I ran PBEsol calculations in Quantum ESPRESSO 7.5 for 14 films that contain carbon. The table gives their surface energy and work function.

```
crystal         crystal structure    film  surface energy (J/m²)  work function (eV)
CaCO(100)                    I4mm   5.4 Å                    0.6                 2.6
LaC2(001)                  I4/mmm  19.6 Å                    0.9                 4.2
Si7C(11-20)                   R3m   9.1 Å                    1.1                 5.0
Si2C(11-20)                  P3m1   4.8 Å                    1.7                 5.2
HfC(001)                rock salt  20.7 Å                    2.0                 4.2
Ti5C2N3(100)                 C2/m  10.1 Å                    2.2                 3.2
Nb2CN(10-10)                P-3m1   7.8 Å                    2.6                 3.7
Mo2SiC(100)                Pmn2_1   6.0 Å                    2.9                 4.5
SiC(11-20)              NiAs type   7.1 Å                    3.1                 5.4
TiTaCN(11-20)                 R3m   7.7 Å                    3.3                 3.7
ZrTaC2(11-20)                R-3m   6.4 Å                    3.6                 3.7
HfTiNb2C4(010)               C2/m   4.7 Å                    3.7                 3.9
WMo3C4(100)                  Imm2   5.8 Å                    3.9                 4.4
TiTaC2(11-20)                R-3m   6.2 Å                    3.9                 4.1
```

The 3 crystals that contain tantalum have a mean surface energy of 3.6 J/m². The others average 2.2 J/m². Surface energy and work function don't seem to be related here in any clear way.